Table of substitution energy, distance to the site's neighbours, density of states near the Fermi level and change in volume per atom for silicon-doped crystals

The substitution energy, distance to the site's neighbours, density of states near the Fermi level and change in volume per atom in this table belong to 12 silicon-doped crystals and result from calculations with r2SCAN in the unnamed code.

```
crystal   crystal structure                                                               defect  substitution energy (eV)  mean distance to neighbours (Å)  DOS within 0.4 eV of the Fermi level (states/eV per atom)  change in volume (%)
Sc6In2O               Fm-3m                                           Si-doped, cell of 36 atoms                       0.1                           3.0736                                                      1.012                 -1.48
Mg6GaSb                Pmm2                                           Si-doped, cell of 32 atoms                       0.7                           3.0518                                                      0.404                 -1.95
Al                      fcc                                           Si-doped, cell of 36 atoms                       0.6                           2.8033                                                      0.353                 -0.40
AlPt3                I4/mcm                                           Si-doped, cell of 32 atoms                       1.0                           2.7468                                                      0.466                 -0.04
AlAs              NiAs type                                           Si-doped, cell of 36 atoms                       1.2                           2.6021                                                      0.161                 -0.17
In8As5N3              I-4m2                                           Si-doped, cell of 32 atoms                       1.6                           2.5792                                                      0.199                 -0.20
AlP               NiAs type                                           Si-doped, cell of 48 atoms                       2.1                           2.5678                                                      0.180                  0.56
NiPdGe               P4/nmm                                           Si-doped, cell of 24 atoms                      -0.6                           2.4428                                                      0.208                 -0.84
HfTa2C3                Immm  Si-doped, −1.5% biaxial strain in the (001) plane, cell of 30 atoms                       4.8                           2.3878                                                      0.265                  1.80
MgGa3Ni4               R-3m                                           Si-doped, cell of 32 atoms                      -0.2                           2.3739                                                      0.441                 -0.37
CrMoCN                P-6m2                                           Si-doped, cell of 32 atoms                       2.4                           2.2738                                                      0.426                  3.26
GaInSbN                 R3m                                           Si-doped, cell of 28 atoms                       0.0                           1.7470                                                      0.177                  0.19
```

The distance to the site's neighbours is largest for Si-doped Sc6In2O, at 3.0736 Å, and smallest for Si-doped GaInSbN, at 1.7470 Å. As the distance to the site's neighbours rises, the change in volume per atom tends to fall. Si-doped AlPt3 and Si-doped NiPdGe go against the tendency. The distance to the site's neighbours of Si-doped AlPt3 is larger (2.7468 Å, compared with 2.4428 Å), and still its change in volume per atom is larger: -0.04 % compared with -0.84 %. With distances to the site's neighbours of 2.3878 Å and 2.3739 Å, Si-doped HfTa2C3 and Si-doped MgGa3Ni4 are close in distance to the site's neighbours, yet their changes in volume per atom (1.80 % against -0.37 %) are clearly apart. For the defect energies, we use neutral defects and exchange atoms with the pure elements.